## Volume per atom, Young's modulus and bulk modulus for a set of crystals that contain tellurium

For 8 crystals that contain tellurium, the volume per atom, Young's modulus and bulk modulus were calculated with PET-OMAD-S using UPET 0.3.1, and the results are collected in the table below.

```
crystal               volume per atom (Å³)  Young's modulus (GPa)  bulk modulus (GPa)
Li2Mg3As2Te (P4/mmm)                 20.04                     59               47.62
Zn6Te2SeS3 (P31m)                    22.53                     72               61.50
Mg2Zn2TeS3 (P3m1)                    23.02                     55               55.84
MgZn5Te3S3 (P31m)                    24.14                     58               54.41
Mg4Te2SeS (Cm)                       28.48                     34               40.69
MgCdTe2 (R3m)                        33.78                     30               38.00
YTe (zinc blende)                    38.74                     60               38.86
CsKMgTe2 (P-4m2)                     40.65                     20               20.72
```

Of the crystals in the table, CsKMgTe2 has the largest volume per atom (40.65 Å³) and Li2Mg3As2Te the smallest (20.04 Å³). On the whole, the volume per atom is smaller where the bulk modulus is higher. Mg2Zn2TeS3 departs from this tendency: its bulk modulus is higher than that of Li2Mg3As2Te (55.84 GPa against 47.62 GPa), yet its volume per atom is larger (23.02 Å³ against 20.04 Å³). Averaged over the 3 crystals that contain zinc, the volume per atom is 23.23 Å³. For the others, the mean is 32.34 Å³.